Below are the mean nearest-neighbour distance, density and density of states near the Fermi level of 11 crystals of space group I4/mmm that contain molybdenum. They come from PBE calculations in Quantum ESPRESSO.

```
crystal   mean nearest-neighbour distance (Å)  density (g/cm³)  DOS within 0.2 eV of the Fermi level (states/eV per atom)
MoGe2                                   2.691            8.695                                                      0.254
HfMo2Si2                                2.509            8.611                                                      0.959
Sr2MoO4                                 2.143            5.571                                                      0.365
W4Mo                                    2.750           17.212                                                      0.485
NbRu2Mo                                 2.761           10.554                                                      1.210
RuMo4                                   2.707           10.315                                                      0.847
MoSi2                                   2.603            6.209                                                      0.086
WMo4                                    2.648           11.608                                                      0.941
TiMo2                                   2.704            8.386                                                      0.807
Hg2MoO4                                 2.141            8.717                                                      0.410
TaW2Mo2                                 2.749           15.053                                                      0.375
```

W4Mo has the highest density, 17.212 g/cm³. Sr2MoO4 has the lowest density, 5.571 g/cm³. Crystals with a higher density tend to have a larger mean nearest-neighbour distance. Hg2MoO4 and MoSi2 go against this trend. The density of Hg2MoO4 is higher (8.717 g/cm³ against 6.209 g/cm³). Yet its mean nearest-neighbour distance is smaller: 2.141 Å against 2.603 Å. Another exception involves WMo4 and RuMo4. WMo4 has the higher density, with 11.608 g/cm³ compared with 10.315 g/cm³ for RuMo4. Even so, its mean nearest-neighbour distance of 2.648 Å is smaller than the 2.707 Å of RuMo4. MoGe2 and Hg2MoO4 nearly match in density: 8.695 g/cm³ against 8.717 g/cm³. In mean nearest-neighbour distance they do not: 2.691 Å against 2.141 Å. On average, the density is 14.624 g/cm³ for the 3 crystals that contain tungsten. For the rest, it is 8.382 g/cm³.